Crystals of space group Pm that contain nitrogen and their band gaps

We calculated the band gaps of 6 crystals of space group Pm that contain nitrogen with PBEsol, using PySCF, and the results are collected in the table. The mean atomic mass comes straight from the formula and is not an outcome of the calculations.

| crystal | mean atomic mass (u) | band gap (eV) |
|---|---|---|
| Si5GeN8 | 23 | 4.0 |
| Ga3AlN4 | 37 | 2.3 |
| Al2GaInN4 | 37 | 1.6 |
| Hf5GeN8 | 77 | 1.4 |
| Al2GaBP2N2 | 28 | 0.8 |
| Al4AsPN2 | 30 | 0.0 |

We see no systematic link between the mean atomic mass and the band gap among these crystals. No crystal in the table exceeds Si5GeN8 in band gap, which reaches 4.0 eV there, and none falls below Al4AsPN2, at 0.0 eV.

Calculations of this kind do not show whether all of these crystals can be made, and some of them exist only on paper.